Bulk moduli of crystals that contain oxygen

For 8 crystals that contain oxygen, the bulk moduli were calculated with PBEsol using the unnamed code, and the results are collected in the table. The mean atomic mass was derived from the formula of each crystal rather than calculated.

| crystal | structure | bulk modulus (GPa) | mean atomic mass (u) |
|---|---|---|---|
| HgO | P3_221 | 32 | 108 |
| Bi4Ge3O12 | I-43d | 56 | 66 |
| BaScO2F | P4/mmm | 128 | 47 |
| CeO2 | P4_2/mnm | 133 | 57 |
| HgCr2O4 | spinel | 178 | 53 |
| SrRuO3 | Pm-3m | 181 | 47 |
| GeFe2O4 | spinel | 193 | 35 |
| LaAlO3 | cubic perovskite | 208 | 43 |

The bulk modulus and the mean atomic mass mostly ran in opposite directions: crystals with a higher bulk modulus generally showed a lower mean atomic mass. HgCr2O4 did not follow this tendency. Its bulk modulus was higher than that of BaScO2F (178 GPa against 128 GPa), yet its mean atomic mass was higher, at 53 u against 47 u. Of the crystals in the table, LaAlO3 had the highest bulk modulus, at 208 GPa, and HgO the lowest bulk modulus, at 32 GPa.